### Maximum atomic spin moment and mean nearest-neighbour distance of crystals of four elements

Calculations with PBEsol in VASP gave the maximum atomic spin moment and mean nearest-neighbour distance of 11 crystals of four elements, which are collected in the table.

```
crystal     structure  max. spin moment of an atom (μB)  mean nearest-neighbour distance (Å)
CoNi4Cu3O8       R-3m                             0.117                               1.8041
Ba2CoCuO6       P-3m1                             0.735                               2.0624
CoCuAgPd         P3m1                             1.816                               2.4994
CaMnZnO4         I4mm                             2.480                               1.8960
BaSr2Mn3O9      P-3m1                             2.631                               2.0622
TiFeBi2O6         R-3                             3.572                               2.0582
FeRuBi2O6          R3                             3.598                               2.0690
Mn2NiAuSb2      P-62m                             3.720                               2.6303
Mn2CdCuSb2        R3m                             3.838                               2.6295
DyTl2CuCl6      Fm-3m                             4.660                               2.6780
KEuAg2As2       P-3m1                             6.386                               2.8097
```

Among these crystals the mean nearest-neighbour distance is largest for KEuAg2As2 (2.8097 Å) and smallest for CoNi4Cu3O8 (1.8041 Å). The data show that a larger mean nearest-neighbour distance is usually found alongside a larger maximum atomic spin moment. An exception is found in TiFeBi2O6 and CoCuAgPd: the maximum atomic spin moment of TiFeBi2O6 is larger (3.572 μB against 1.816 μB), but its mean nearest-neighbour distance of 2.0582 Å is smaller than the 2.4994 Å of CoCuAgPd. Another exception is found for CaMnZnO4 and Ba2CoCuO6. Although CaMnZnO4 has the larger maximum atomic spin moment (2.480 μB, against 0.735 μB for Ba2CoCuO6), its mean nearest-neighbour distance of 1.8960 Å is smaller than that of Ba2CoCuO6, which is 2.0624 Å.